We calculated the surface energy and mean nearest-neighbour distance of 9 films with (010) faces with SevenNet-l3i5, using SevenNet. The results are summarized in the table.

| crystal | crystal structure | film | surface energy (J/m²) | mean nearest-neighbour distance (Å) |
|---|---|---|---|---|
| SiO2(010) | Pna2_1 | 10.7 Å | 1.884 | 1.6019 |
| Sc2TiSiO7(010) | Cm | 13.0 Å | 1.188 | 1.7891 |
| MgZn2CdO4(010) | Amm2 | 11.8 Å | 2.057 | 1.9770 |
| AuBiO3(010) | Ama2 | 13.2 Å | 0.471 | 2.0665 |
| FeSe2(010) | Pnnm | 5.8 Å | 0.820 | 2.3603 |
| PdPtSi2(010) | P2_1/m | 3.6 Å | 1.079 | 2.4399 |
| AlGaIn2As4(010) | Cm | 8.3 Å | 0.493 | 2.5184 |
| YNi(010) | Pnma | 6.2 Å | 0.944 | 2.6404 |
| TiAl4W(010) | Amm2 | 7.6 Å | 1.932 | 2.6605 |

Across these entries, the surface energy and the mean nearest-neighbour distance vary without an evident pattern between them. The highest surface energy in the table belongs to MgZn2CdO4(010), at 2.057 J/m², and the lowest to AuBiO3(010), at 0.471 J/m².